The table lists the ionisation energy and minimum direct gap of 8 films with (110) faces, calculated with PBE+D3 in SIESTA 5.4.2. Prior to these calculations, the structures were relaxed with PBE.

| crystal | crystal structure | film | ionisation energy (eV) | minimum direct gap (eV) |
|---|---|---|---|---|
| SiGeO4(110) | C222_1 | 15.2 Å | 8.124 | 3.9 |
| SiO2(110) | I-4 | 12.5 Å | 8.111 | 3.9 |
| GeSnO4(110) | I4_1md | 9.4 Å | 7.825 | 1.4 |
| Mg2As2O7(110) | C2/m | 15.5 Å | 7.250 | 3.2 |
| In2Si2O7(110) | C2/m | 5.2 Å | 7.076 | 1.9 |
| ZnGeP2(110) | I-42d | 7.8 Å | 5.300 | 1.1 |
| GaP(110) | zinc blende | 7.8 Å | 5.225 | 1.9 |
| Na2LiGaAs2(110) | Cmce | 4.6 Å | 3.575 | 1.1 |

The 3 crystals that contain silicon had a mean minimum direct gap of 3.2 eV, compared with 1.7 eV for the remainder. Crystals with a larger minimum direct gap generally had a higher ionisation energy, although the trend was not strict. The trend was broken by In2Si2O7(110) and GeSnO4(110): although the minimum direct gap was larger for In2Si2O7(110) (1.9 eV) than for GeSnO4(110) (1.4 eV), the ionisation energy of In2Si2O7(110) was lower, at 7.076 eV against 7.825 eV.